**Calculated lattice parameter c and Debye temperature of crystals of space group R-3 that contain fluorine**

I used UPET 0.3.1 with PET-OMAD-S to calculate the lattice parameter c and Debye temperature for 9 crystals of space group R-3 that contain fluorine. The table gives the values I obtained.

| crystal | c (Å) | elastic Debye temperature (K) |
|---|---|---|
| ZnPdF6 | 13.63 | 335 |
| GaInF6 | 13.78 | 339 |
| CdSnF6 | 14.70 | 234 |
| AlGaF6 | 12.83 | 523 |
| AlInF6 | 13.47 | 410 |
| LiAsF6 | 13.24 | 309 |
| LiPF6 | 12.71 | 359 |
| CdPtF6 | 14.56 | 210 |
| CdPdF6 | 14.39 | 248 |

- Of all the crystals in the table, AlGaF6 has the highest Debye temperature (523 K) and CdPtF6 the lowest (210 K).
- Crystals with a larger lattice parameter c mostly have a lower Debye temperature, though this is a tendency and not a strict rule.
- For GaInF6 and LiAsF6, the relation is reversed. The lattice parameter c of GaInF6 is larger (13.78 Å against 13.24 Å), but its Debye temperature is higher (339 K against 309 K).
- The 3 crystals that contain cadmium have a mean Debye temperature of 231 K, while the others have a mean of 379 K.